**Calculated density of states near the Fermi level and net spin moment per atom of films that contain chromium**

In this example we computed the density of states near the Fermi level and net spin moment per atom of 15 films that contain chromium. Every calculation used LDA and was run in SIESTA 5.4.2. The structures used here came from an earlier relaxation with PBEsol.

```
crystal          crystal structure    film  DOS within 0.2 eV of the Fermi level (states/eV per atom)  net moment per atom (μB)
TiCrN2(110)                 P4/mmm   8.3 Å                                                      0.557                     0.634
ZnCrFeCo(110)                F-43m   4.1 Å                                                      1.289                     1.544
CrTe(10-10)              NiAs type  10.5 Å                                                      0.615                     1.788
Cr3Se4(001)                   C2/m  11.2 Å                                                      0.492                     1.359
TaCrN2(010)                     Cm   4.1 Å                                                      0.775                     0.372
CrCo2Pd3O6(010)               C2/m  12.8 Å                                                      0.543                     0.318
CrO2(001)                 P4_2/mnm   7.2 Å                                                      0.219                     0.651
Cr3NiSb4(10-10)              P-3m1  10.3 Å                                                      0.646                     1.103
HfTiCrN3(110)                 I4mm   6.5 Å                                                      0.284                     0.429
CrSb2(010)                    Pnnm  13.5 Å                                                      0.814                     0.913
CrFeTe2(11-20)               P-3m1   4.0 Å                                                      1.485                     1.215
Ti2CrN3(10-10)               P-3m1   5.1 Å                                                      0.483                     0.124
CrN(11-20)                P6_3/mmc   6.6 Å                                                      0.855                     0.108
CrMo(010)                     Cmmm   6.4 Å                                                      1.192                     0.120
BaCr2As2(101)               I4/mmm  11.5 Å                                                      0.751                     0.999
```

Sorting the crystals by density of states near the Fermi level did not put the net spin moment per atom in any clear order. The largest net spin moment per atom in the table belonged to CrTe(10-10), with 1.788 μB, and the smallest to CrN(11-20), with 0.108 μB.